**Calculated formation energy and lattice parameter c of crystals of space group P-42m**

Calculations with LAK in VASP give the formation energy and lattice parameter c for the 14 crystals of space group P-42m in the table below.

<table>
<tr><th>crystal</th><th>formation energy (eV/atom)</th><th>c (Å)</th></tr>
<tr><td>LiTaCu2Te4</td><td>-0.4939</td><td>6.6731</td></tr>
<tr><td>In4SbAs2P</td><td>-0.3936</td><td>6.2623</td></tr>
<tr><td>ZrHf2MoO8</td><td>-3.4234</td><td>5.1528</td></tr>
<tr><td>ZrHf2NbO8</td><td>-3.5209</td><td>5.2499</td></tr>
<tr><td>LiVCu2S4</td><td>-0.9824</td><td>5.9324</td></tr>
<tr><td>Li2VCuS4</td><td>-1.1561</td><td>5.4103</td></tr>
<tr><td>ZrHf2TiO8</td><td>-3.7451</td><td>5.1132</td></tr>
<tr><td>Ga4Sb2AsP</td><td>-0.3470</td><td>5.9565</td></tr>
<tr><td>In4SbAsP2</td><td>-0.3868</td><td>6.2389</td></tr>
<tr><td>LiTaCu2S4</td><td>-1.0207</td><td>6.0269</td></tr>
<tr><td>ZrHf2GeO8</td><td>-3.3972</td><td>5.0949</td></tr>
<tr><td>ZrHf2SiO8</td><td>-3.6455</td><td>5.0474</td></tr>
<tr><td>Ga4SbAs2P</td><td>-0.4130</td><td>5.8240</td></tr>
<tr><td>LiTaCu2Se4</td><td>-0.8198</td><td>6.2371</td></tr>
</table>

Of all the crystals in the table, Ga4Sb2AsP has the highest formation energy, -0.3470 eV/atom, and ZrHf2TiO8 the lowest, -3.7451 eV/atom. As a rule of thumb, a larger lattice parameter c goes with a higher formation energy in this table, with some exceptions.

LiTaCu2Te4 and Ga4Sb2AsP go against this. Although LiTaCu2Te4 has the larger lattice parameter c of the two (6.6731 Å and 5.9565 Å), its formation energy of -0.4939 eV/atom is lower than the -0.3470 eV/atom of Ga4Sb2AsP. Of the crystals in the table, 5 contain zirconium. Their mean formation energy is -3.5464 eV/atom, while that of the others is -0.6681 eV/atom. The series LiTaCu2S4 -1.0207 eV/atom, LiTaCu2Se4 -0.8198 eV/atom, LiTaCu2Te4 -0.4939 eV/atom differs in one element only, taken from successive rows of one group. The formation energy rises at every step.